### Calculated surface energy and mean nearest-neighbour distance of films with (010) faces

The following table reports calculated surface energy and mean nearest-neighbour distance for 9 films with (010) faces, obtained with PBEsol in Quantum ESPRESSO.

```
crystal          crystal structure    film  surface energy (J/m²)  mean nearest-neighbour distance (Å)
Ta2W(010)                     Fmmm  11.5 Å                  2.878                                2.739
TiW4(010)                     Fmmm   9.0 Å                  3.268                                2.681
Cu5Pt(010)                    Cmmm   5.4 Å                  1.881                                2.550
Ga2InAsP2(010)                Imm2   8.0 Å                  0.720                                2.402
Ga3InAs2P2(010)                 Cm   4.0 Å                  0.580                                2.354
NiPdSi2(010)                Pmc2_1   5.8 Å                  2.009                                2.326
NaCoF4(010)                   Cmmm  14.2 Å                  0.160                                1.957
HfMoO5(010)                     Cm   3.8 Å                  0.409                                1.849
SiC(010)                        Cm   5.8 Å                  0.459                                1.652
```

For the majority of entries, a crystal whose mean nearest-neighbour distance is larger than that of another also has a higher surface energy. For Ga2InAsP2(010) and NiPdSi2(010) the trend is reversed: Ga2InAsP2(010) has the larger mean nearest-neighbour distance of the two (2.402 Å against 2.326 Å), while its surface energy is lower (0.720 J/m² against 2.009 J/m²). A comparison of Ga3InAs2P2(010) and NiPdSi2(010) reveals a clear difference in surface energy (0.580 J/m² and 2.009 J/m²) despite nearly equal values of the mean nearest-neighbour distance (2.354 Å and 2.326 Å).